Calculated values only: minimum direct gap and mean nearest-neighbour distance of 10 crystals that contain carbon, obtained with VASP at the PBEsol level.

```
crystal	structure	minimum direct gap (eV)	mean nearest-neighbour distance (Å)
SiCO4	C2	4.76	1.407
LiC	I4_1/acd	3.41	1.725
Rb4PdPtC4	P-3m1	1.28	2.155
SnCO4	R-3m	1.70	1.506
CsY2AsC	P4mm	0.30	2.708
Si2CN4	Aea2	4.31	1.496
SiGe2CN4O2	P1	3.88	1.581
Sc2H2C	I-4m2	1.52	2.019
SiGe2C3	P3m1	2.09	1.810
SrCO3	R-3c	4.83	1.538
```

Sorting by mean nearest-neighbour distance puts the crystals roughly, but not strictly, in order of falling minimum direct gap. Not every pair fits. LiC has 1.725 Å for the mean nearest-neighbour distance and SnCO4 has 1.506 Å, but the minimum direct gap of LiC (3.41 eV) is larger than that of SnCO4 (1.70 eV). A further exception: SrCO3 has the larger mean nearest-neighbour distance (1.538 Å against 1.496 Å for Si2CN4), but its minimum direct gap (4.83 eV) is larger than the 4.31 eV of Si2CN4. With mean nearest-neighbour distances of 1.506 Å and 1.496 Å, SnCO4 and Si2CN4 are close, but their minimum direct gaps of 1.70 eV and 4.31 eV are not.